**Maximum gap near the Fermi level and defect formation energy for a set of selenium vacancies**

Calculations with PBE+D3(BJ) in VASP were performed for 16 selenium vacancies, and the resulting maximum gap near the Fermi level and defect formation energy are collected in the table below.

```
crystal,crystal structure,defect,max. gap near the Fermi level (eV),defect formation energy (eV)
HfSeS,P3m1,"Se vacancy, cell of 26 atoms",0.93,3.4
HfSe2,CdI2 type,"Se vacancy, cell of 26 atoms",0.70,1.5
GaSe,R3m,"Se vacancy (site 1 of 2), −1.5% biaxial strain in the (0001) plane, cell of 27 atoms",0.67,2.5
W3MoSe7S,P3m1,"Se vacancy (site 4 of 7), cell of 35 atoms",0.48,3.0
ZnPbTeSe,R3m,"Se vacancy, cell of 27 atoms",0.46,1.6
YGaSe3,P3m1,"Se vacancy (next to 3 Ga), cell of 34 atoms",0.42,3.0
WMoSe2S2,P3m1,"Se vacancy (next to 3 W), cell of 23 atoms",0.41,2.9
WMo3Se4S4,Cm,"Se vacancy (site 2 of 4), cell of 23 atoms",0.37,3.1
BiSbTe2Se,P1,"Se vacancy (next to 2 Bi and 1 Sb), cell of 29 atoms",0.32,1.6
Ga3InTeSe3,P1,"Se vacancy (site 6 of 6), cell of 31 atoms",0.30,2.1
Mo2SeS3,Pmn2_1,"Se vacancy, cell of 23 atoms",0.29,2.8
ScSb3Te2Se4,R3m,"Se vacancy (next to 3 Sb and 3 Sc), cell of 29 atoms",0.27,2.6
Mo2Se3S,P3m1,"Se vacancy (site 2 of 3), cell of 23 atoms",0.26,3.0
TeSe,P3_221,"Se vacancy, cell of 23 atoms",0.23,0.9
ZrSnSe4,P-3m1,"Se vacancy (site 1 of 4), cell of 35 atoms",0.23,1.3
Ga8Te3Se3S2,P3m1,"Se vacancy (site 2 of 3), cell of 47 atoms",0.21,3.1
```

No clear relation between the maximum gap near the Fermi level and the defect formation energy is seen in this table. The smallest maximum gap near the Fermi level is obtained for the Se vacancy in Ga8Te3Se3S2, with 0.21 eV, and the largest for the Se vacancy in HfSeS, with 0.93 eV. For the defect energies, neutral defects were assumed, and atoms were taken as exchanged with the pure elements.